Ionisation energy and surface energy in films with (100) faces that contain germanium

I calculated the ionisation energy and surface energy of 19 films with (100) faces that contain germanium with PBE in Quantum ESPRESSO 7.5, and the table below lists the results.

\begin{tabular}{lrrrr}
\hline
crystal & crystal structure & film & ionisation energy (eV) & surface energy (J/m²) \\
\hline
SiGeN2O(100) & P2\_1 & 14.5 Å & 6.8 & 1.60 \\
ZnGeN2(100) & Pna2\_1 & 13.8 Å & 5.5 & 1.53 \\
MgGeN2(100) & Pna2\_1 & 5.6 Å & 4.9 & 1.47 \\
RuGeS(100) & Pmn2\_1 & 5.9 Å & 4.6 & 1.27 \\
HfPtGe2(100) & Pmn2\_1 & 3.9 Å & 4.2 & 1.13 \\
Si5Ge2C(100) & I-4 & 5.3 Å & 4.9 & 1.03 \\
SiGeO4(100) & Cmmm & 15.3 Å & 7.9 & 1.00 \\
PdRuGe2(100) & P2\_1 & 9.8 Å & 4.4 & 0.87 \\
GeO2(100) & rutile & 4.5 Å & 8.6 & 0.76 \\
Pt3Ge2(100) & Cmcm & 3.5 Å & 5.0 & 0.74 \\
Mg6SiGe2(100) & Immm & 4.5 Å & 3.8 & 0.69 \\
ZrGeO4(100) & I-4m2 & 3.9 Å & 7.7 & 0.65 \\
GeSnO4(100) & P-42\_1m & 4.7 Å & 7.9 & 0.61 \\
HfGeO4(100) & Cmmm & 6.6 Å & 8.0 & 0.60 \\
TiGeO4(100) & Cmmm & 9.7 Å & 7.5 & 0.59 \\
Ge3SnPb2(100) & I-4m2 & 4.5 Å & 4.3 & 0.44 \\
GeSe2(100) & Fdd2 & 6.9 Å & 5.4 & 0.27 \\
SrCdGeTe4(100) & P-42m & 21.0 Å & 5.3 & 0.13 \\
Ge4Se5S3(100) & C2 & 5.1 Å & 5.7 & 0.13 \\
\hline
\end{tabular}

There is no clear tendency linking the ionisation energy to the surface energy among these crystals. I get a mean surface energy of 1.53 J/m² for the 3 crystals that contain nitrogen and 0.68 J/m² for the remaining ones.